Comparing volume per atom and formation energy in crystals of space group Pmmm

We calculated the volume per atom and formation energy of 12 crystals of space group Pmmm with r2SCAN, using GPAW 26.7.0. The results are shown in the table below.

| crystal | volume per atom (Å³) | formation energy (eV/atom) |
|---|---|---|
| CdSiB4 | 10.14 | 0.607 |
| RhIr | 14.08 | -0.006 |
| Ta3Mo5 | 16.47 | -0.121 |
| K3NaH4 | 20.15 | -0.263 |
| AlAgPtRh | 14.98 | -0.409 |
| HfTi2TaSi4 | 15.64 | -0.418 |
| Ti3TaSi4 | 14.81 | -0.452 |
| ScHfGa4 | 17.26 | -0.495 |
| ZrTiSiGe | 17.08 | -0.526 |
| Mg3PtTe2Se2 | 22.74 | -0.771 |
| Mg3CdTe2Se2 | 24.08 | -0.989 |
| CsPbI2Br | 45.99 | -1.394 |

Among these crystals, the formation energy is highest for CdSiB4, where it reaches 0.607 eV/atom. It is lowest for CsPbI2Br, at -1.394 eV/atom. Comparing any two crystals in the table, the one with the larger volume per atom will usually have the lower formation energy. This is a general pattern rather than a rule without exceptions. We can see an exception when we compare Ta3Mo5 with Ti3TaSi4. Ta3Mo5 has the larger volume per atom (16.47 Å³ against 14.81 Å³), and yet its formation energy of -0.121 eV/atom is higher than the -0.452 eV/atom of Ti3TaSi4.